Data on volume per atom, bulk modulus and density for crystals that contain indium

Listed below are 10 crystals that contain indium with their volume per atom, bulk modulus and density, all calculated with PBE+D3(BJ) in CP2K.

| crystal | structure | volume per atom (Å³) | bulk modulus (GPa) | density (g/cm³) |
|---|---|---|---|---|
| Al2GaInO6 | R3 | 9.870 | 194.9 | 5.628 |
| Ca2LiIn | Heusler | 27.594 | 30.2 | 3.038 |
| In2SeS | R3m | 27.785 | 29.9 | 5.090 |
| In3SbAs2 | Imm2 | 30.929 | 49.0 | 5.513 |
| LiIn2CuTe4 | I-4 | 31.088 | 38.4 | 5.412 |
| In4Sb2AsP | P-42m | 31.192 | 49.0 | 5.381 |
| In2SbAs | P-4m2 | 31.932 | 46.8 | 5.542 |
| AlGaIn2Sb4 | I-4 | 32.040 | 47.0 | 5.269 |
| GaInSb2 | I-42d | 32.080 | 46.0 | 5.539 |
| K2AlInTe4 | I-42m | 32.356 | 22.3 | 4.686 |

Al2GaInO6 has the highest bulk modulus in the table, at 194.9 GPa, and K2AlInTe4 the lowest, at 22.3 GPa. Across the table, density mostly increases along with bulk modulus, so a higher bulk modulus tends to mean a higher density. For In4Sb2AsP (bulk modulus 49.0 GPa, density 5.381 g/cm³) and GaInSb2 (bulk modulus 46.0 GPa, density 5.539 g/cm³), the tendency fails: the higher bulk modulus belongs to In4Sb2AsP, yet its density is lower. Similar bulk modulus need not mean similar density: Ca2LiIn (30.2 GPa, 3.038 g/cm³) and In2SeS (29.9 GPa, 5.090 g/cm³) show this. Crystals that contain gallium, 3 in all, reach a mean bulk modulus of 96.0 GPa. The remaining ones come to 37.9 GPa.